**Band gap and density computed for crystals that contain fluorine**

Table 1 gives calculated values of band gap and density for 13 crystals that contain fluorine. The calculations used rev-vdW-DF2 and were run in VASP 6.6.1. Mean atomic masses are fixed by the composition. They do not depend on the calculations.

| crystal | mean atomic mass (u) | band gap (eV) | density (g/cm³) |
|---|---|---|---|
| HF (Cmc2_1) | 10 | 7.78 | 1.92 |
| LiF (I4/mmm) | 13 | 6.94 | 2.08 |
| PbF2 (Pnma) | 82 | 4.28 | 8.47 |
| AsF5 (I4/m) | 28 | 3.62 | 3.66 |
| ClF3 (Cmc2_1) | 23 | 2.64 | 2.62 |
| WO2F2 (Cmcm) | 51 | 2.47 | 6.51 |
| SrSiS2F2 (Pmn2_1) | 36 | 2.32 | 2.98 |
| NiSb2F12 (P-1) | 35 | 1.43 | 4.49 |
| MnSb2F12 (P-1) | 35 | 1.33 | 4.21 |
| MgCu2F12 (P-4m2) | 25 | 0.17 | 3.19 |
| Sb2I2F11 (C2) | 47 | 0.00 | 4.41 |
| Ni2As3P2F3 (Cm) | 46 | 0.00 | 3.94 |
| CuBiNF (R3m) | 76 | 0.00 | 8.70 |

Of the crystals listed, CuBiNF has the highest density, at 8.70 g/cm³. The lowest density belongs to HF, at 1.92 g/cm³. The data show a tendency for the mean atomic mass and the density to move together. A crystal with a higher mean atomic mass mostly has a higher density. A counterexample is found in Ni2As3P2F3 and NiSb2F12. With 46 u against 35 u, Ni2As3P2F3 has the higher mean atomic mass. With 3.94 g/cm³ against 4.49 g/cm³, its density is still lower than that of NiSb2F12. A heavier mean atomic mass raises density, and a larger volume per atom lowers it. For Ni2As3P2F3 the second effect dominates, with 19.5 Å³ against 13.1 Å³ for NiSb2F12. It is therefore less dense than NiSb2F12. SrSiS2F2 likewise breaks the pattern relative to AsF5. It has the higher mean atomic mass of the two, 36 u compared with 28 u. Its density is nonetheless lower, 2.98 g/cm³ compared with 3.66 g/cm³. The atoms of SrSiS2F2 are heavier, yet it is the less dense of the two. They take up more room, with a volume per atom of 20.2 Å³ against 12.8 Å³ for AsF5. This accounts for the difference, since density is mean atomic mass over volume per atom.